Here are 7 crystals that contain platinum, with their density of states near the Fermi level, Drude plasma energy and basal-plane product of resistivity and mean free path as calculated with r2SCAN using the unnamed code. The structures themselves come from an earlier relaxation with PBEsol. Mean atomic mass comes straight from the formula rather than from the calculations.

| crystal | mean atomic mass (u) | DOS within 0.2 eV of the Fermi level (states/eV per atom) | Drude plasma energy (eV) | basal-plane product of resistivity and mean free path (×10⁻¹⁶ Ω m²) |
|---|---|---|---|---|
| TiAlCoPt (P4mm) | 82.22 | 0.76 | 4.3 | 7.5 |
| PtSnO2 (R-3m) | 86.45 | 0.35 | 4.6 | 10.4 |
| PtTe (WC type) | 161.34 | 0.57 | 5.4 | 18.5 |
| YPt5 (P6/mmm) | 177.38 | 0.63 | 5.4 | 12.9 |
| Ti2AlPt (I4/mmm) | 79.45 | 1.11 | 5.6 | 5.6 |
| AlNiPt (I4mm) | 93.58 | 0.42 | 5.9 | 9.6 |
| Al2CuPt (P4/mmm) | 78.15 | 0.23 | 7.5 | 10.2 |

PtTe tops the list for basal-plane product of resistivity and mean free path with 18.5 ×10⁻¹⁶ Ω m², while Ti2AlPt comes last with 5.6 ×10⁻¹⁶ Ω m². Where the basal-plane product of resistivity and mean free path is larger, the mean atomic mass is mostly higher too.

Not every pair fits. With a basal-plane product of resistivity and mean free path of 10.2 ×10⁻¹⁶ Ω m², Al2CuPt is ahead of TiAlCoPt at 7.5 ×10⁻¹⁶ Ω m², but its mean atomic mass of 78.15 u is lower than the 82.22 u of TiAlCoPt. For basal-plane product of resistivity and mean free path, the 4 crystals that contain aluminium average 8.2 ×10⁻¹⁶ Ω m², against 13.9 ×10⁻¹⁶ Ω m² for the others.